The table below collects the density of states near the Fermi level and density for 11 crystals of four elements, computed with PBEsol in Quantum ESPRESSO.

```
crystal     structure  DOS within 0.2 eV of the Fermi level (states/eV per atom)  density (g/cm³)
SrZrPt2Bi2        R3m                                                       0.14            10.85
TaWMoP3          Amm2                                                       0.42            10.50
Hf2Ti3CN4        I4mm                                                       0.36             9.10
MgHg3Te3Se     P4/mmm                                                       0.45             8.72
HgGeTeSe       P4/mmm                                                       0.32             8.11
Sr2NiReO6        I4/m                                                       0.47             7.16
GaIn3As2N2       P3m1                                                       0.12             6.16
LaFePS         P4/nmm                                                       0.55             6.05
Ti3MoCN          Imm2                                                       0.48             5.87
SrAl2InSb        P3m1                                                       0.32             4.56
Li2AlNiO4        C2/m                                                       0.26             4.16
```

If we look down the density column, SrZrPt2Bi2 has the highest density, 10.85 g/cm³, while Li2AlNiO4 has the lowest density, 4.16 g/cm³. Knowing the density of one of these crystals wouldn't let us guess its density of states near the Fermi level with any confidence.